### Crystals that contain hafnium: calculated density and mean nearest-neighbour distance

In the table below are the density and mean nearest-neighbour distance of 9 crystals that contain hafnium. These values were not taken from elsewhere but calculated by us with PBEsol in VASP 6.6.1. The column for mean atomic mass is derived from the formulas alone and required no calculation.

| crystal | mean atomic mass (u) | density (g/cm³) | mean nearest-neighbour distance (Å) |
|---|---|---|---|
| CaHfAl2O6 (P4/mmm) | 36.9 | 6.34 | 1.9603 |
| ZrHfSi4 (P2/c) | 63.7 | 6.62 | 2.6288 |
| HfRu2MoO8 (P2/m) | 50.4 | 7.56 | 1.9656 |
| HfSn5O6 (P-6) | 72.3 | 7.58 | 2.2789 |
| HfGeO4 (P4/nbm) | 52.5 | 8.67 | 1.8569 |
| Hf3SnO8 (P-43m) | 65.2 | 9.96 | 2.0544 |
| HfNb2CN2 (C2/m) | 67.4 | 10.17 | 2.1862 |
| HfCoPtSi2 (Cmme) | 97.7 | 11.41 | 2.3838 |
| Hf4TiTa5Si6 (P3) | 114.7 | 11.56 | 2.6221 |

Of all the entries, ZrHfSi4 shows the largest mean nearest-neighbour distance, namely 2.6288 Å, and HfGeO4 the smallest, namely 1.8569 Å. On the whole, crystals with a higher mean atomic mass also tend to have a larger mean nearest-neighbour distance, although the trend is not without exceptions. The comparison between HfSn5O6 and ZrHfSi4 runs the other way. Although the mean atomic mass of HfSn5O6 is higher, at 72.3 u against 63.7 u, its mean nearest-neighbour distance is smaller, at 2.2789 Å against 2.6288 Å.